**Mean nearest-neighbour distance, elastic constant C11 and elastic constant C33 for a set of crystals that contain oxygen**

The table lists the mean nearest-neighbour distance, elastic constant C11 and elastic constant C33 of 15 crystals that contain oxygen, as calculated with rigid-ion Morse in LAMMPS 22 Jul 2025.

| crystal | structure | mean nearest-neighbour distance (Å) | C11 (GPa) | C33 (GPa) |
|---|---|---|---|---|
| Mg2Zn5O7 | R3m | 1.97 | 212.4 | 230 |
| NiO | R-3m | 2.09 | 348.3 | 349 |
| Mg3ZnSi2O8 | P-3m1 | 1.75 | 142.6 | 332 |
| ZnCoO2 | P3m1 | 1.97 | 190.8 | 154 |
| GeO2 | P4_2/mnm | 1.90 | 435.0 | 577 |
| Ba4CaSn5O15 | P4/mmm | 2.21 | 272.9 | 274 |
| Zr2TiSiO8 | I-4m2 | 1.75 | 433.3 | 407 |
| SrCaTi2O6 | P4/mmm | 2.09 | 269.7 | 269 |
| Mg4GeSnO8 | P3m1 | 1.87 | 114.3 | 271 |
| Ca4ZnO5 | I4/mmm | 2.27 | 204.9 | 274 |
| Zr2CoNiO6 | R3 | 2.07 | 284.8 | 215 |
| Mg2Zn2GeSn3O12 | R3 | 1.98 | 305.8 | 245 |
| Sr2ZrTiO6 | P4/mmm | 2.15 | 309.0 | 334 |
| TiNi2SnO6 | R3 | 1.97 | 317.5 | 260 |
| MnZnO2 | P3m1 | 1.99 | 155.7 | 129 |

The mean nearest-neighbour distance and the elastic constant C33 vary largely independently of each other in the table.